## Table of volume per atom and degree of spin polarisation near the Fermi level for crystals of space group I4/mmm

This table covers 6 crystals of space group I4/mmm. For each of them it gives the volume per atom and degree of spin polarisation near the Fermi level. The values come from PBE calculations run in VASP 6.6.1.

| crystal | volume per atom (Å³) | degree of spin polarisation (%) |
|---|---|---|
| PrAg2Si2 | 19.45 | 80.05 |
| ScCr5Sn2C2 | 13.67 | 62.66 |
| Fe5Cu3 | 11.87 | 49.79 |
| Fe2PdPt | 13.92 | 49.65 |
| Ni2CuO3 | 9.44 | 33.50 |
| MnNi4Cu3 | 11.53 | 26.61 |

PrAg2Si2 has the largest volume per atom of the table, 19.45 Å³. Ni2CuO3 has the smallest, 9.44 Å³. In most pairs of crystals, the one with the larger volume per atom also has the higher degree of spin polarisation near the Fermi level. An exception appears with Fe2PdPt and ScCr5Sn2C2. With 13.92 Å³, Fe2PdPt has the larger volume per atom, while ScCr5Sn2C2 has 13.67 Å³. The degree of spin polarisation near the Fermi level of Fe2PdPt, 49.65 %, is lower than the 62.66 % of ScCr5Sn2C2. The 3 crystals that contain copper have a mean volume per atom of 10.95 Å³. The others have a mean of 15.68 Å³.